The following table gives the minimum direct gap, electron affinity and surface energy relative to the bulk and H2 of 6 films with (11-20) faces. Every value in it was calculated with PBEsol in GPAW.

```
crystal       crystal structure              film  minimum direct gap (eV)  electron affinity (eV)  surface energy against bulk and H2 (J/m²)
SnC(11-20)             wurtzite   5.3 Å, H-capped                      3.2                     2.1                                       -0.2
SiC(11-20)             wurtzite   7.7 Å, H-capped                      2.9                     2.3                                        0.0
Si(11-20)              P6_3/mmc   9.6 Å, H-capped                      1.5                     3.5                                        0.2
Si2Ge(11-20)               P3m1   5.8 Å, H-capped                      1.4                     3.3                                        0.2
Ge3Sn(11-20)                R3m   4.2 Å, H-capped                      1.9                     3.3                                        0.4
Ge(11-20)              P6_3/mmc  10.0 Å, H-capped                      1.2                     3.4                                        0.4
```

I find the largest electron affinity for Si(11-20), at 3.5 eV, and the smallest for SnC(11-20), at 2.1 eV. If I compare two crystals from the table, the one with the larger electron affinity more often than not has the smaller minimum direct gap. I would point to Si(11-20) and Si2Ge(11-20) as a case that goes against this. Although Si(11-20) has the larger electron affinity (3.5 eV, compared with 3.3 eV), its minimum direct gap (1.5 eV) is larger than that of Si2Ge(11-20) (1.4 eV).